The table gives Fermi velocity and density for 14 elemental crystals, calculated with r2SCAN in VASP 6.6.1.

| crystal | structure | mean Fermi velocity (×10⁵ m/s) | density (g/cm³) |
|---|---|---|---|
| Ti | Fddd | 2.38 | 4.606 |
| V | Fddd | 4.03 | 6.281 |
| Rh | R-3m | 4.10 | 12.381 |
| Zr | fcc | 4.96 | 6.494 |
| Mo | Fddd | 5.21 | 9.973 |
| Rh | I4/mmm | 5.66 | 12.110 |
| Pt | I4/mmm | 6.73 | 20.885 |
| Ga | Cmce | 8.19 | 6.043 |
| Pb | I4_1/amd | 12.57 | 10.709 |
| In | P6/mmm | 13.28 | 7.064 |
| Sn | I4_1/amd | 13.45 | 7.168 |
| Si | Pm-3m | 13.73 | 2.907 |
| Sb | I4_1/amd | 14.53 | 6.955 |
| Sb | Pm-3m | 16.40 | 6.879 |

Knowing the Fermi velocity of a crystal in this table says little about its density. The Fermi velocity ranges from 2.38 ×10⁵ m/s for Ti to 16.40 ×10⁵ m/s for Sb (Pm-3m).